For each of 11 point defects in crystals that contain tin, the table gives the maximum shift of a host atom and maximum gap near the Fermi level as calculated with PBE+D3(BJ) in GPAW.

```
crystal   crystal structure                                                defect  max. shift of a host atom (Å)  max. gap near the Fermi level (eV)
Sn3SeS5                P3m1            Sn vacancy (site 2 of 3), cell of 35 atoms                            1.1                                 0.7
Sn2I3Br                P3m1                    I-on-Br antisite, cell of 24 atoms                            0.1                                 1.7
TiSnS4                P-3m1                    S-on-Sn antisite, cell of 24 atoms                            0.1                                 0.3
GeSn2Se6               C2/m  Se vacancy (next to 2 Ge and 1 Sn), cell of 26 atoms                            0.3                                 0.3
ZrSnSeS3               P3m1                   Se-on-Sn antisite, cell of 24 atoms                            0.0                                 0.7
Sn3Se5S                P3m1                           S vacancy, cell of 35 atoms                            0.7                                 0.4
HfSnSe4               P-3m1                      F interstitial, cell of 25 atoms                            0.5                                 0.4
Sn4Se7S                  Pm      S-on-Se antisite (site 2 of 7), cell of 24 atoms                            0.0                                 0.5
HfSn2Se6               C2/m  Se vacancy (next to 1 Hf and 2 Sn), cell of 26 atoms                            0.3                                 0.2
Sn2Se3S                C2/m            Se vacancy (site 2 of 3), cell of 23 atoms                            0.6                                 0.4
HfSnS4                 P3m1             S vacancy (site 1 of 4), cell of 23 atoms                            0.7                                 0.6
```

Within this set of crystals, the maximum gap near the Fermi level cannot be read off from the maximum shift of a host atom.